For 9 crystals of two elements, effective electron mass and effective hole mass were calculated with AM05, using SIESTA 5.4.2. The results are collected below. The crystal structures had been relaxed with PBEsol before these calculations. The mean atomic mass needs no calculation, since it follows from each formula.

| crystal | structure | electron mass (mₑ) | mean atomic mass (u) | hole mass (mₑ) |
|---|---|---|---|---|
| SiSn | R3m | 0.12 | 73.4 | 0.106 |
| SnS2 | I-42d | 0.33 | 60.9 | 0.598 |
| NaBr | rock salt | 0.32 | 51.4 | 0.982 |
| SiGe | R3m | 0.26 | 50.4 | 0.178 |
| Si9Ge5 | R3m | 0.28 | 44.0 | 0.165 |
| SiS2 | I-42d | 0.50 | 30.7 | 1.022 |
| SiC | R3m | 0.39 | 20.0 | 0.621 |
| SiO2 | rutile | 0.52 | 20.0 | 1.216 |
| BN | wurtzite | 0.41 | 12.4 | 0.692 |

Effective hole mass and effective electron mass mostly change together, with larger effective hole masses going along with larger effective electron masses. NaBr and SiC go against this. NaBr has the larger effective hole mass (0.982 mₑ against 0.621 mₑ), yet its effective electron mass, 0.32 mₑ, is smaller than that of SiC, 0.39 mₑ. At 1.216 mₑ, the effective hole mass of SiO2 is the largest in the table. At 0.106 mₑ, that of SiSn is the smallest.